## Calculated volume per atom and density: crystals that contain lead

The table below collects the volume per atom and density for 10 crystals that contain lead, computed with MACE-MPA-0 in MACE. Keep in mind that the mean atomic mass is not an output of the calculations, because the formula fixes it.

| crystal | volume per atom (Å³) | mean atomic mass (u) | density (g/cm³) |
|---|---|---|---|
| Ba3Cu4PbTe8 (I4mm) | 31.41 | 118 | 6.26 |
| GePb2Se2S (Immm) | 26.92 | 113 | 6.96 |
| Zn2PbSbP (P4mm) | 25.90 | 98 | 6.29 |
| GePbB2C (Ima2) | 15.93 | 63 | 6.54 |
| ZrHfSnPb3O9 (Cm) | 14.76 | 77 | 8.66 |
| ZrTi2Pb3O9 (P4mm) | 14.74 | 64 | 7.16 |
| SrZrTiPbO6 (P4mm) | 13.87 | 53 | 6.35 |
| TaFePb2O6 (Pmm2) | 13.60 | 75 | 9.12 |
| CoPb2TeO6 (Fm-3m) | 13.36 | 70 | 8.66 |
| Si2Ge3PbN8 (Pm) | 12.79 | 42 | 5.50 |

Nothing in the table has a volume per atom above that of Ba3Cu4PbTe8, 31.41 Å³, or below that of Si2Ge3PbN8, 12.79 Å³. As a rough rule in this table, a larger volume per atom goes along with a higher mean atomic mass, with some exceptions. Not every pair fits. With 15.93 Å³, GePbB2C has a larger volume per atom than TaFePb2O6 (13.60 Å³), and still its mean atomic mass of 63 u is lower than that of TaFePb2O6, 75 u. Split the table into the 5 crystals that contain oxygen and the others, and the mean volume per atom is 14.07 Å³ for the first group and 22.59 Å³ for the second. Whether all of these crystals can be made is not something these calculations show, and some are known only on paper.